Maximum atomic spin moment and gap between filled and empty levels across point defects in crystals that contain oxygen

Here we have 8 point defects in crystals that contain oxygen, and the table gives their maximum atomic spin moment and gap between filled and empty levels as we calculate them with r2SCANh in VASP 6.6.1. The geometry comes from another method: we relax each crystal structure with PBE before computing anything else.

| crystal | crystal structure | defect | max. spin moment of an atom (μB) | gap between filled and empty levels (eV) |
|---|---|---|---|---|
| Ba2ScTaO6 | Amm2 | 8.33% P | 0.4 | 0.096 |
| CeO2 | fluorite | 25% N | 0.6 | 0.163 |
| ZrTiPb2O6 | Pmm2 | 8.33% N | 0.5 | 0.831 |
| NaLaSeO | R3m | As-doped, cell of 52 atoms | 0.3 | 1.003 |
| ZrHf2TiO8 | Pmm2 | 12.5% N | 0.5 | 1.091 |
| LaScNb2O8 | I-4 | Cu interstitial, cell of 25 atoms | 0.6 | 1.169 |
| BiFeO3 | R3c | Si-doped, cell of 30 atoms | 4.1 | 1.244 |
| LuBi2ClO4 | P4/mmm | 25% Ti | 0.8 | 1.613 |

If we compare any two crystals, the one with the larger maximum atomic spin moment most often has the larger gap between filled and empty levels as well. CeO2 with 25% N breaks this: its maximum atomic spin moment is 0.6 μB against 0.3 μB for As-doped NaLaSeO, so it has the larger maximum atomic spin moment, yet its gap between filled and empty levels of 0.163 eV is smaller than the 1.003 eV of As-doped NaLaSeO. Si-doped BiFeO3 has the largest maximum atomic spin moment in the table, 4.1 μB, and As-doped NaLaSeO has the smallest, 0.3 μB.